## Results for crystals of three elements: band gaps

I ran TASK calculations in VASP for 7 crystals of three elements, and the table gives the resulting band gaps. I used structures that had been relaxed beforehand with HSE06. Unlike the other columns, the mean atomic mass came from the formula alone.

```
crystal	structure	mean atomic mass (u)	band gap (eV)
VAg3Te4	P-43m	111	0.68
Mg4Te3S	Cm	64	3.97
AlBN2	R3m	16	4.36
Zn6SeS5	P-62m	53	1.35
ScAlN2	P-4m2	25	3.15
HC2N3	Cmc2_1	11	5.52
ScBN2	R3m	21	3.48
```

The mean atomic mass and the band gap tended to move in opposite directions: where the mean atomic mass was higher, the band gap was mostly smaller. Mg4Te3S and ScAlN2 did not fit this. The mean atomic mass of Mg4Te3S was higher (64 u against 25 u), but its band gap was larger, 3.97 eV against 3.15 eV.